## Young's modulus, bulk modulus, elastic constant C33 and maximum zone-centre phonon frequency without LO shift of crystals that contain niobium

In the following table, 10 crystals that contain niobium are compared by their Young's modulus, bulk modulus, elastic constant C33 and maximum zone-centre phonon frequency without LO shift. These values come from calculations with PBE in the unnamed code.

```
crystal,Young's modulus (GPa),bulk modulus (GPa),C33 (GPa),"max. phonon at Γ, no LO shift (cm⁻¹)"
Li2TaNbO6 (R3),168,111.29,233.78,870.0
Na2TaNbO6 (P4/m),254,134.63,434.82,865.4
KScNb2O6 (P4/mmm),131,180.42,401.06,755.2
Sr2NbAlO6 (P4/mmm),262,163.23,258.36,725.7
TiNb3C2N2 (P-6m2),325,290.41,589.37,712.2
Nb5C2N3 (R-3m),380,293.86,440.84,656.6
TaNbN (P4/nmm),284,254.73,373.32,560.3
Ti2Nb3N5 (R-3m),383,294.90,441.20,550.1
NbN (WC type),522,313.57,761.75,519.7
TiNbAl2Ru4 (R-3m),266,219.46,357.31,310.2
```

As a rough trend, the maximum zone-centre phonon frequency without LO shift is lower for crystals whose bulk modulus is higher. Nb5C2N3 departs from this tendency: its bulk modulus is higher than that of TiNbAl2Ru4 (293.86 GPa against 219.46 GPa), yet its maximum zone-centre phonon frequency without LO shift is higher (656.6 cm⁻¹ against 310.2 cm⁻¹). Looking at the maximum zone-centre phonon frequency without LO shift, the two ends of the range are Li2TaNbO6 with 870.0 cm⁻¹ and TiNbAl2Ru4 with 310.2 cm⁻¹.